The table below lists the Fermi velocity, density and volume per atom of 13 crystals of space group Immm, all calculated with PBE in GPAW.

| crystal | mean Fermi velocity (×10⁵ m/s) | density (g/cm³) | volume per atom (Å³) |
|---|---|---|---|
| Ni2Pt | 2.672 | 13.70 | 12.628 |
| Pd2Pt | 2.732 | 14.69 | 15.372 |
| Mn2Pt | 2.876 | 11.33 | 14.893 |
| TiRu3 | 3.372 | 10.17 | 14.329 |
| InNi2Sb | 4.776 | 8.95 | 16.422 |
| ZrHfGe2 | 4.953 | 8.98 | 19.185 |
| InNi2Bi | 5.245 | 10.38 | 17.643 |
| ZrNbGe2 | 5.732 | 7.54 | 18.125 |
| TiSi2 | 6.090 | 4.05 | 14.234 |
| Al2Ni | 7.700 | 4.61 | 13.536 |
| Ag2Pd | 9.949 | 10.59 | 16.842 |
| Al2Cu | 10.565 | 4.40 | 14.780 |
| GaSb | 12.226 | 6.66 | 23.879 |

Here density and Fermi velocity pull in opposite directions. Where the density is higher, the Fermi velocity is usually lower. Not every crystal fits. Ag2Pd has a density of 10.59 g/cm³ and InNi2Sb one of 8.95 g/cm³, so the density of Ag2Pd is higher. Yet the Fermi velocity of Ag2Pd is higher: 9.949 ×10⁵ m/s against 4.776 ×10⁵ m/s. On average, the density is 13.24 g/cm³ for the 3 crystals that contain platinum and 7.63 g/cm³ for the others. PBE usually gives volumes slightly larger than measured ones, and therefore densities that are slightly too low.